The following table gives calculated values of defect formation energy and maximum atomic spin moment for 12 point defects in crystals that contain palladium. All values were obtained with PBEsol in VASP 6.6.1.

| crystal | crystal structure | defect | defect formation energy (eV) | max. spin moment of an atom (μB) |
|---|---|---|---|---|
| FePd | R-3m | Pd vacancy, cell of 31 atoms | 2.1 | 2.88 |
| NiPd | C2/m | Pd vacancy (next to 10 Ni and 2 Pd), cell of 23 atoms | 1.9 | 0.82 |
| FeNi4Pd2Pt | Pmm2 | Fe vacancy, −0.5% biaxial strain in the (010) plane, cell of 31 atoms | 1.9 | 2.89 |
| Fe4CoNi2Pd | Amm2 | Pd vacancy, cell of 31 atoms | 1.8 | 2.71 |
| Fe4Co3Pd | Im-3m | Co vacancy, cell of 31 atoms | 1.7 | 2.83 |
| Fe2CoNi4Pd | Pmmm | Ni-on-Fe antisite, cell of 32 atoms | 0.4 | 2.84 |
| FeNi2Pd | P4/mmm | Ni-on-Fe antisite, cell of 32 atoms | 0.3 | 3.00 |
| Co2Pd | Immm | Co-on-Pd antisite, cell of 27 atoms | 0.2 | 1.78 |
| CoNi9Pd2 | P4/mmm | Pd-on-Ni antisite (site 2 of 4), cell of 48 atoms | 0.2 | 1.78 |
| FePd3 | Cu3Au type | Pd-on-Fe antisite, cell of 32 atoms | 0.1 | 3.26 |
| EuAl9CoPd | P-6m2 | Co-on-Al antisite (10-fold site), cell of 24 atoms | 0.1 | 6.57 |
| Fe6Co3Ni2Pd | Cmmm | Ni-on-Fe antisite (next to 4 Co, 4 Fe and 4 Ni), cell of 24 atoms | −0.2 | 2.66 |

Within this set, the highest defect formation energy belongs to the Pd vacancy in FePd (2.1 eV), while the lowest defect formation energy is found for the Ni-on-Fe antisite in Fe6Co3Ni2Pd (−0.2 eV). The maximum atomic spin moment and the defect formation energy show no discernible correlation here.